Calculations with PBEsol in VASP give the surface energy, ionisation energy, minimum direct gap and electron affinity of the 16 films that contain antimony shown in the table.

\begin{tabular}{lrrrrrr}
\hline
crystal & crystal structure & film & surface energy (J/m²) & ionisation energy (eV) & minimum direct gap (eV) & electron affinity (eV) \\
\hline
K3Sb(0001) & P6\_3/mmc & 10.7 Å & 0.20 & 2.39 & 0.598 & 1.837 \\
SrCd2Sb2(11-20) & P-3m1 & 4.7 Å & 0.49 & 4.46 & 1.333 & 3.166 \\
In5SbAs2P2(100) & I-4m2 & 4.3 Å & 0.46 & 4.82 & 1.079 & 3.745 \\
AlGa2Sb2As(11-20) & P3m1 & 4.2 Å & 0.48 & 5.08 & 1.449 & 3.761 \\
Al3GaSb3P(010) & Cm & 4.2 Å & 0.53 & 5.24 & 1.551 & 3.795 \\
AlSb(10-10) & wurtzite & 11.3 Å & 0.55 & 4.88 & 1.017 & 3.913 \\
GaInBiSb(11-20) & R3m & 9.1 Å & 0.36 & 4.35 & 0.526 & 3.940 \\
Ga3SbAs2(11-20) & P3m1 & 8.3 Å & 0.57 & 4.79 & 1.009 & 4.029 \\
Al2SbAs(11-20) & P3m1 & 10.4 Å & 0.56 & 5.05 & 1.257 & 4.034 \\
Al3Ga2Sb5(100) & C2 & 9.7 Å & 0.81 & 4.63 & 0.525 & 4.121 \\
Na3SbS4(001) & I-43m & 10.7 Å & 0.27 & 6.20 & 2.019 & 4.176 \\
Al3GaSb4(11-20) & R3m & 8.7 Å & 0.60 & 4.80 & 1.080 & 4.191 \\
Al2Ga3SbAs3N3(10-10) & P31m & 15.4 Å & -0.54 & 4.74 & 0.592 & 4.210 \\
KSbF6(001) & Fm-3m & 13.6 Å & 0.07 & 9.57 & 5.264 & 4.312 \\
In3Sb2P(010) & Imm2 & 20.1 Å & 0.45 & 4.56 & 0.162 & 4.395 \\
Li2NbSbO6(11-20) & R-3 & 7.7 Å & 1.36 & 7.07 & 2.083 & 4.984 \\
\hline
\end{tabular}

The minimum direct gap ranges from 0.162 eV for In3Sb2P(010) to 5.264 eV for KSbF6(001). In general, the larger the minimum direct gap, the higher the ionisation energy, although the trend is not strict. An exception: SrCd2Sb2(11-20) has a larger minimum direct gap than AlSb(10-10) (1.333 eV and 1.017 eV), but the ionisation energy of SrCd2Sb2(11-20), 4.46 eV, is lower than that of AlSb(10-10), 4.88 eV. Another counterexample follows from the values for K3Sb(0001) and Al3Ga2Sb5(100). The minimum direct gap is 0.598 eV for K3Sb(0001) and 0.525 eV for Al3Ga2Sb5(100), and the ionisation energy is 2.39 eV for K3Sb(0001) and 4.63 eV for Al3Ga2Sb5(100), so K3Sb(0001) has the larger minimum direct gap but its ionisation energy is lower.